### Substitution energy, distance to the site's neighbours and change in volume per atom across molybdenum-doped crystals

Below are substitution energy, distance to the site's neighbours and change in volume per atom of 8 molybdenum-doped crystals. All values come from PET-OMat-S+D3(BJ) calculations in UPET 0.3.1.

| crystal | crystal structure | defect | substitution energy (eV) | mean distance to neighbours (Å) | change in volume (%) |
|---|---|---|---|---|---|
| WTeSe | P6_3mc | Mo-doped, −1.5% biaxial strain in the (0001) plane, cell of 24 atoms | −0.512 | 2.6206 | −0.159 |
| W2TeSeS2 | P3m1 | Mo-doped, cell of 24 atoms | −0.420 | 2.5594 | −0.112 |
| TaNbAsP | Pc | Mo-doped, cell of 32 atoms | 0.956 | 2.5319 | −0.578 |
| W4Te3S5 | P3m1 | Mo-doped, cell of 36 atoms | −0.197 | 2.4324 | −0.047 |
| WSeS | P-6m2 | Mo-doped, cell of 24 atoms | −0.191 | 2.4176 | −0.125 |
| W4TeS7 | P3m1 | Mo-doped, cell of 36 atoms | −0.174 | 2.4121 | −0.032 |
| WS2 | R3m | Mo-doped, cell of 48 atoms | −0.178 | 2.4033 | −0.029 |
| ZnS | zinc blende | Mo-doped, cell of 32 atoms | 3.125 | 2.3774 | 0.528 |

The highest substitution energy is found for Mo-doped ZnS and the lowest substitution energy for Mo-doped WTeSe, at 3.125 eV and −0.512 eV. Crystals with a larger distance to the site's neighbours mostly have a lower substitution energy. Mo-doped TaNbAsP departs from this. Its distance to the site's neighbours is larger than that of Mo-doped WSeS (2.5319 Å against 2.4176 Å), yet its substitution energy is higher (0.956 eV against −0.191 eV).

The defects are neutral, and their energies are for atoms exchanged with the pure elements.